Point defects in crystals that contain oxygen: calculated distance to the site's neighbours and change in volume per atom

For 8 point defects in crystals that contain oxygen I computed distance to the site's neighbours and change in volume per atom at the r2SCAN level in the unnamed code. The table gives the values.

```
crystal	crystal structure	defect	mean distance to neighbours (Å)	change in volume (%)
ZnSnO3	R-3	Ta-doped, cell of 40 atoms	2.0086	0.93
LaCu7O12	Im-3	Pt-doped, cell of 40 atoms	1.9900	1.80
MgV2O6	Amm2	P-doped, cell of 36 atoms	2.1455	0.67
NbO	Pm-3m	F-doped, cell of 24 atoms	2.2190	1.04
LaAlO3	R-3c	Ru-doped, cell of 40 atoms	2.0194	2.10
Ta2O5	Pmmn	10% As	2.5352	9.42
Mg3Nb6O11	P-3m1	As-doped, cell of 40 atoms	2.4977	3.49
HfWO4	Pc	Cl-doped, cell of 24 atoms	2.4977	4.14
```

The change in volume per atom and the distance to the site's neighbours tend to rise together: a larger change in volume per atom usually comes with a larger distance to the site's neighbours. This does not hold for Pt-doped LaCu7O12 and P-doped MgV2O6. Although Pt-doped LaCu7O12 has the larger change in volume per atom (1.80 % against 0.67 %), its distance to the site's neighbours of 1.9900 Å is smaller than that of P-doped MgV2O6, 2.1455 Å. The largest distance to the site's neighbours in the table belongs to Ta2O5 with 10% As (2.5352 Å), the smallest to Pt-doped LaCu7O12 (1.9900 Å).